This table gives calculated values of the mean nearest-neighbour distances for 13 crystals of space group C222. The calculations used SevenNet-l3i5 as implemented in SevenNet. Unlike the other columns, the mean atomic mass is not calculated but taken from the formula of each crystal.

```
crystal      mean nearest-neighbour distance (Å)  mean atomic mass (u)
GaInSb2                                    2.912                   107
InPd2Ge                                    2.677                   100
ZrHf3Si8                                   2.666                    71
AlIn5Sb2As4                                2.647                    95
ZrTi3Se8                                   2.553                    72
Ti3TaSi8                                   2.547                    46
NbSi4Ge6Sn                                 2.455                    63
ZnBe2Cl6                                   2.057                    33
Hf3TiO8                                    2.019                    59
Ti3WO8                                     1.960                    38
Hf2TiO6                                    1.879                    56
HfV2O6                                     1.824                    42
Ti4GeSnO12                                 1.804                    32
```

As a rule, the crystals with the higher mean atomic mass are also those whose mean nearest-neighbour distance is larger. The trend does not hold everywhere. Compared with ZnBe2Cl6, Hf2TiO6 has a higher mean atomic mass (56 u against 33 u), but its mean nearest-neighbour distance is smaller (1.879 Å against 2.057 Å).